Here are 7 selenium-doped crystals with their maximum atomic spin moment and distance to the site's neighbours. The values come from PBE calculations run in Quantum ESPRESSO.

```
crystal   crystal structure                                                               defect  max. spin moment of an atom (μB)  mean distance to neighbours (Å)
Cs2RbF3                Fmmm  Se-doped, −1.2% biaxial strain in the (110) plane, cell of 30 atoms                               0.7                           3.3075
KAuF4                I4/mcm                                           Se-doped, cell of 24 atoms                               0.4                           2.3620
BN                        –                                    Se-doped, sheet, cell of 32 atoms                               0.0                           2.0638
NaBiF4                 R-3m                                           Se-doped, cell of 24 atoms                               0.6                           2.8356
LaCl3                P6_3/m                                           Se-doped, cell of 24 atoms                               0.6                           3.3592
Si5GeN8                  Pm                                           Se-doped, cell of 28 atoms                               0.1                           2.2219
ScV2BrN2              P-6m2                                           Se-doped, cell of 24 atoms                               0.4                           2.3257
```

Of all the crystals listed, Se-doped LaCl3 has the largest distance to the site's neighbours and Se-doped BN the smallest distance to the site's neighbours: 3.3592 Å and 2.0638 Å, respectively. There is a general tendency for the distance to the site's neighbours to be larger where the maximum atomic spin moment is larger, with some exceptions. A case that breaks the pattern is Se-doped Cs2RbF3. Its maximum atomic spin moment is larger than that of Se-doped LaCl3 (0.7 μB vs. 0.6 μB), and still its distance to the site's neighbours is smaller, 3.3075 Å against 3.3592 Å for Se-doped LaCl3. Taking the 3 crystals that contain nitrogen as one group, their mean distance to the site's neighbours is 2.2038 Å, while the other crystals average 2.9661 Å.